For 7 crystals that contain selenium, the effective electron mass and minimum direct gap were calculated with r2SCAN+D3(BJ), using GPAW, and are collected in the following table. No calculation was needed for the mean atomic mass, since it follows from the formula.

<table>
<tr><th>crystal</th><th>structure</th><th>mean atomic mass (u)</th><th>electron mass (mₑ)</th><th>minimum direct gap (eV)</th></tr>
<tr><td>GaSb3Te2SeS3</td><td>Cm</td><td>86.54</td><td>0.29</td><td>0.632</td></tr>
<tr><td>In8Te3Se3S2</td><td>Pm</td><td>100.15</td><td>0.12</td><td>0.702</td></tr>
<tr><td>SeI2</td><td>rutile</td><td>110.92</td><td>0.51</td><td>1.166</td></tr>
<tr><td>ZnCd3Se2S2</td><td>Cmm2</td><td>78.08</td><td>0.13</td><td>1.390</td></tr>
<tr><td>NaSbP2Se6</td><td>C2</td><td>68.05</td><td>0.69</td><td>1.599</td></tr>
<tr><td>Al2TeSe</td><td>P3m1</td><td>65.13</td><td>0.66</td><td>1.903</td></tr>
<tr><td>GaSeBr7</td><td>Pc</td><td>78.67</td><td>1.68</td><td>2.469</td></tr>
</table>

- Where the minimum direct gap is larger, the effective electron mass is mostly larger too.
- This does not hold for In8Te3Se3S2 and GaSb3Te2SeS3. The minimum direct gap of In8Te3Se3S2 is larger (0.702 eV against 0.632 eV), but its effective electron mass is smaller, at 0.12 mₑ against 0.29 mₑ.
- A mean effective electron mass of 0.18 mₑ is found for the 3 crystals that contain sulfur, compared with 0.89 mₑ for the rest.